Listed below are 7 crystals of space group P4_32_12 with their density, band gap and mean nearest-neighbour distance. All values were computed with PBE using GPAW 26.7.0.

| crystal | density (g/cm³) | band gap (eV) | mean nearest-neighbour distance (Å) |
|---|---|---|---|
| CO2 | 3.12 | 6.61 | 1.3774 |
| SiO2 | 2.18 | 5.45 | 1.6355 |
| C | 3.55 | 4.98 | 1.5709 |
| GeO2 | 3.69 | 3.12 | 1.7793 |
| CdP2 | 4.05 | 1.47 | 2.3154 |
| TeSe2 | 4.91 | 0.53 | 2.6171 |
| Ge | 5.58 | 0.28 | 2.5225 |

A higher density generally goes with a smaller band gap. Compare CO2 and SiO2. The density is higher for CO2 (3.12 g/cm³) than for SiO2 (2.18 g/cm³), while the band gap is larger for CO2 (6.61 eV) than for SiO2 (5.45 eV). Of all entries, Ge has the highest density, at 5.58 g/cm³. SiO2 has the lowest, at 2.18 g/cm³. Crystals that contain oxygen, 3 in number, show a mean density of 3.00 g/cm³, while the others show 4.52 g/cm³.